Electron affinity and effective electron mass calculated for single layers

This memo collects calculated electron affinity and effective electron mass for 6 single layers. The calculations were run with LDA in GPAW with local orbitals. The structures used here come from an earlier relaxation with PBE+D3(BJ).

```
crystal,electron affinity (eV),electron mass (mₑ)
HfS2,5.492,0.39
PtSnS4,5.100,0.51
PtSnSe2S2,4.942,0.46
AgSbBr4,4.814,0.41
Bi2Te3,4.371,0.09
WMoS4,4.286,0.44
```

Knowing the effective electron mass of a crystal in this table says little about its electron affinity. Of the crystals in the table, HfS2 has the largest electron affinity, at 5.492 eV, and WMoS4 has the smallest, at 4.286 eV.